Table of crystals that contain lead with formation energy and band gap

For 7 crystals that contain lead I calculated the formation energy and band gap with PBE, using VASP, and collected the results in the table below.

\begin{tabular}{lrrr}
\hline
crystal & structure & formation energy (eV/atom) & band gap (eV) \\
\hline
SrLa4PbO8 & Amm2 & -2.9257 & 3.013 \\
Cs2GePbI6 & P4/m & -1.0389 & 1.029 \\
RuPb2O4 & I4/mmm & -0.9701 & 0.000 \\
HgPbSe2 & R-3m & -0.2845 & 0.000 \\
PbBi3 & Cm & 0.0729 & 0.000 \\
Ge7Pb5 & P3 & 0.2597 & 0.000 \\
Li3PbC2 & Imm2 & 0.4883 & 0.000 \\
\hline
\end{tabular}

The formation energy ranges from −2.9257 eV/atom for SrLa4PbO8 up to 0.4883 eV/atom for Li3PbC2. Looking down the columns, crystals with a higher formation energy usually show a smaller band gap.